Here are the density of states near the Fermi level, degree of spin polarisation near the Fermi level and maximum atomic spin moment of 11 crystals of two elements. None of these values is taken from experiment: each comes from my own LDA calculation in the unnamed code.

| crystal | DOS within 0.2 eV of the Fermi level (states/eV per atom) | degree of spin polarisation (%) | max. spin moment of an atom (μB) |
|---|---|---|---|
| CoAg (R-3m) | 1.20 | 74.25 | 1.6 |
| FeCo (CsCl type) | 0.87 | 63.67 | 2.6 |
| MnBe3 (Cu3Au type) | 0.55 | 61.46 | 0.8 |
| MnFe3 (P4/mmm) | 1.14 | 38.76 | 2.2 |
| FeO (zinc blende) | 1.12 | 62.45 | 3.1 |
| MnNi3 (Cu3Au type) | 1.30 | 24.27 | 2.7 |
| FeNi (P4/mmm) | 0.74 | 4.89 | 2.3 |
| FePd (CsCl type) | 1.51 | 85.04 | 2.9 |
| MnFe (CsCl type) | 1.18 | 51.90 | 1.6 |
| Mn8Cr (I4/mmm) | 1.89 | 15.41 | 0.5 |
| Mn3Ge (P6_3/mmc) | 1.46 | 52.19 | 1.2 |

The maximum atomic spin moment and the density of states near the Fermi level do not appear to be related in any clear way here. Among these crystals, the density of states near the Fermi level of Mn8Cr is highest, at 1.89 states/eV per atom, while that of MnBe3 is lowest, at 0.55 states/eV per atom.